I ran PBE+D3(BJ) calculations in VASP 6.6.1 for 11 crystals that contain selenium and collected their volume per atom, formation energy and density in the table below.

```
crystal            volume per atom (Å³)  formation energy (eV/atom)  density (g/cm³)
HfW3Se4S4 (P-6m2)                19.495                       -0.85             8.33
Nb2W2Se7S (P3m1)                 20.148                       -0.73             7.82
TiMoSe4 (P-3m1)                  20.319                       -0.82             6.26
Nb4Se5S3 (Cm)                    20.377                       -0.97             5.86
ZrNbW2Se8 (P3m1)                 21.243                       -0.74             7.71
Sn2SeS3 (Pm)                     23.305                       -0.48             4.90
MgPbSeS (P3m1)                   27.074                       -0.79             5.25
Bi2Se2S (P2/m)                   27.381                       -0.41             7.37
Sb4Te5Se (C2/m)                  30.600                       -0.15             6.53
WSe3 (P6/mmm)                    32.005                        0.27             5.46
MgPbSe2 (P-6m2)                  32.664                       -0.60             4.95
```

The volume per atom ranges from 19.495 Å³ for HfW3Se4S4 to 32.664 Å³ for MgPbSe2. Volume per atom and formation energy broadly move together. Most crystals with a larger volume per atom also have a higher formation energy.

I find that Nb4Se5S3 and Nb2W2Se7S break the tendency. Nb4Se5S3 has the larger volume per atom (20.377 Å³ to 20.148 Å³), while its formation energy, -0.97 eV/atom, is lower than that of Nb2W2Se7S, -0.73 eV/atom. The 3 crystals that contain niobium have a mean volume per atom of 20.589 Å³. For the others the mean is 26.605 Å³.

I cannot judge from these calculations whether each of these crystals can be made. Some exist only as calculated structures on paper.